### Calculated change in volume per atom and distance to the site's neighbours of point defects in crystals that contain indium

For 17 point defects in crystals that contain indium, the change in volume per atom and distance to the site's neighbours were obtained from MACE-MPA-0+D3(BJ) calculations carried out with MACE 0.3.16, and the results are collected in the following table.

| crystal | crystal structure | defect | change in volume (%) | mean distance to neighbours (Å) |
|---|---|---|---|---|
| GaInS2 | P-6m2 | 12.5% Cd | −1.109 | 2.5831 |
| Sc3In2N5 | C2/m | 6.67% C | 0.862 | 2.2676 |
| GaInTe2 | P-6m2 | P-doped, cell of 32 atoms | −1.111 | 2.3811 |
| AlGaIn2Sb4 | Amm2 | Zn-doped, cell of 32 atoms | −1.326 | 2.6426 |
| AlIn2N3 | P3m1 | 5.56% C | 0.766 | 2.1037 |
| ZnIn2S4 | R3m | 12.5% Sn | 0.601 | 2.6909 |
| Ga3InSe4 | P3m1 | Al-doped, cell of 32 atoms | −1.141 | 2.4386 |
| AlInCu2O4 | P-3m1 | Ge-doped, cell of 32 atoms | 1.032 | 2.0002 |
| GaIn3TeSe3 | P3m1 | 16.7% Ge | −0.037 | 2.5711 |
| Ga4In4Se7S | P3m1 | 25% Zn | −1.835 | 2.4343 |
| AlIn5N6 | R3 | Se-doped, cell of 24 atoms | 5.579 | 2.5726 |
| In3SbSe4S2 | Cm | 8.33% As | −0.279 | 2.7018 |
| GaInN2 | P3m1 | 25% Si | −6.082 | 1.8984 |
| Sc3InN4 | C2/m | 8.33% Zr | 0.358 | 2.2356 |
| Ga3InAs4 | P-43m | 25% Si | −1.145 | 2.4482 |
| GaInTeSe | P3m1 | As-doped, cell of 32 atoms | 0.154 | 2.6150 |
| Sc2Al2InN5 | R-3m | 12.5% Zr | 0.520 | 2.2088 |

The values of the distance to the site's neighbours and the change in volume per atom vary independently of each other in this table, as far as can be seen. GaInS2 with 12.5% Cd and Se-doped AlIn5N6 have nearly the same distance to the site's neighbours, 2.5831 Å and 2.5726 Å, yet their changes in volume per atom differ clearly, at −1.109 % and 5.579 %.